We calculated the formation energy and lattice parameter a of 7 crystals of space group P4/nmm that contain bismuth with PBEsol, using the unnamed plane-wave code. The results are collected in the table. We did not compute the mean atomic mass. It was obtained from the chemical formula.

```
crystal,mean atomic mass (u),formation energy (eV/atom),a (Å)
InBi,161.90,-0.011,4.896
MnCdBi2,146.33,0.275,4.539
CaMnBi2,128.24,-0.221,4.508
MgCuBi,98.94,-0.077,4.405
CaHgBiF,117.16,-1.520,4.365
CaCdBiF,95.12,-1.610,4.346
CaZnBiF,83.36,-1.613,4.192
```

At the top of the range for formation energy was MnCdBi2 with 0.275 eV/atom. At the bottom was CaZnBiF with -1.613 eV/atom. As a tendency, a larger lattice parameter a went with a higher formation energy in this table. Comparing InBi with MnCdBi2 gave an exception. InBi had a larger lattice parameter a, 4.896 Å against 4.539 Å, and still a formation energy that was lower, -0.011 eV/atom against 0.275 eV/atom.